# Crystals that contain barium: minimum direct gaps

Here are 9 crystals that contain barium with their minimum direct gaps. The values come from PBEsol calculations run in VASP. Structures: relaxed earlier with PBE, then used as they were. Mean atomic mass is listed for reference. It follows from the formula.

```
crystal        structure  mean atomic mass (u)  minimum direct gap (eV)
BaSeS                 Cc                  82.8                    1.064
BaSrHfPbO6          Pmm2                  70.7                    1.501
BaSrZrPbO6          Pmm2                  61.9                    1.697
Ba4TaNbAl2O12     I4/mmm                  53.5                    0.565
BaPdF4            I4/mcm                  53.3                    1.219
BaCaCl2F2           R-3m                  47.7                    3.156
Ba2SrTi3O9          Pmm2                  43.3                    2.344
BaSrTi2O6          Fm-3m                  41.7                    1.709
BaCaTi2O6         P4/mmm                  36.9                    1.980
```

There is a rough inverse trend. A higher mean atomic mass usually comes with a smaller minimum direct gap. BaSrHfPbO6 and Ba4TaNbAl2O12 go against this. BaSrHfPbO6 has the higher mean atomic mass of the two (70.7 u against 53.5 u), yet its minimum direct gap is larger: 1.501 eV against 0.565 eV.